Computed values for crystals that contain vanadium: densities

Calculations with r2SCAN in VASP 6.6.1 gave the densities of 20 crystals that contain vanadium. The table below shows the results. The column for mean atomic mass is taken from the formula of each crystal. It is not a calculated result.

\begin{tabular}{lrr}
\hline
crystal & mean atomic mass (u) & density (g/cm³) \\
\hline
ZrVMnOs (F-43m) & 97 & 10.898 \\
ScZr5VTe2 (Amm2) & 90 & 6.847 \\
V2Cu3Sb4 (P6\_3/mmc) & 87 & 7.833 \\
TaVWP3 (Cm) & 85 & 9.659 \\
Hf4TaNb2VN8 (Fmm2) & 78 & 11.837 \\
Hf2NbVN4 (Pmm2) & 70 & 10.821 \\
V2Pd4Si3 (Amm2) & 68 & 8.056 \\
VWCO (R3m) & 66 & 10.569 \\
HfTiVN3 (P-3m1) & 53 & 8.881 \\
Ti2V2PdSi3 (Pm) & 49 & 5.531 \\
VZnCu2S4 (I-4) & 46 & 4.184 \\
HfTi2VSi8 (C222) & 46 & 5.395 \\
HfTi2V2N5 (R-3m) & 45 & 7.707 \\
Nb3VN5 (Cm) & 44 & 6.825 \\
NbVO4 (Cmmm) & 35 & 5.216 \\
Ti3VAl2C2 (P3m1) & 34 & 4.251 \\
VN (rock salt) & 32 & 6.232 \\
TiVC2 (Pmmm) & 31 & 5.102 \\
TiV3O8 (Cm) & 27 & 3.973 \\
LiVPO5 (C2/m) & 21 & 2.679 \\
\hline
\end{tabular}

The mean atomic mass and the density tend to rise together. A higher mean atomic mass usually goes with a higher density. ScZr5VTe2 and VWCO are an exception. ScZr5VTe2 has the higher mean atomic mass (90 u against 66 u). Yet its density is lower, at 6.847 g/cm³ against 10.569 g/cm³.

The density of ScZr5VTe2 is below that of VWCO, even though ScZr5VTe2 has the heavier atoms. This follows from the volume per atom. For ScZr5VTe2 it is 21.75 Å³, and for VWCO it is 10.32 Å³. The larger volume more than makes up for the higher mass. Hf4TaNb2VN8 has the highest density in the table (11.837 g/cm³). The lowest belongs to LiVPO5 (2.679 g/cm³). The 5 crystals that contain hafnium have a mean density of 8.928 g/cm³. The others have a mean of 6.524 g/cm³.